**Calculated minimum optical phonon frequency and lattice parameter a of crystals of the Cu3Au type**

The following table gathers calculated minimum optical phonon frequency and lattice parameter a for 8 crystals of the Cu3Au type. The calculations were performed in MACE at the MACE-MPA-0 level.

| crystal | min. optical phonon at Γ (cm⁻¹) | a (Å) |
|---|---|---|
| HgSb3 | −73.3 | 4.76 |
| La3In | 40.3 | 5.08 |
| Pd3Sn | 103.1 | 4.06 |
| AuPd3 | 114.6 | 4.01 |
| Mg3Sn | 119.0 | 4.48 |
| PdMo3 | 129.7 | 3.97 |
| Li3Pd | 183.2 | 3.92 |
| TiNi3 | 189.8 | 3.61 |

No crystal in the table exceeds La3In in lattice parameter a (5.08 Å), and none falls below TiNi3 (3.61 Å). A larger lattice parameter a tends to go with a lower minimum optical phonon frequency in this table.

Compare La3In with HgSb3: the lattice parameter a is larger for La3In (5.08 Å, against 4.76 Å), whereas the minimum optical phonon frequency is higher (40.3 cm⁻¹, against −73.3 cm⁻¹). Those crystals that contain palladium, 4 in number, average 3.99 Å in lattice parameter a, whereas the rest average 4.48 Å.

Negative entries in the table of phonon frequencies are to be read as imaginary frequencies. Their presence shows that the structure, as given, is not stable.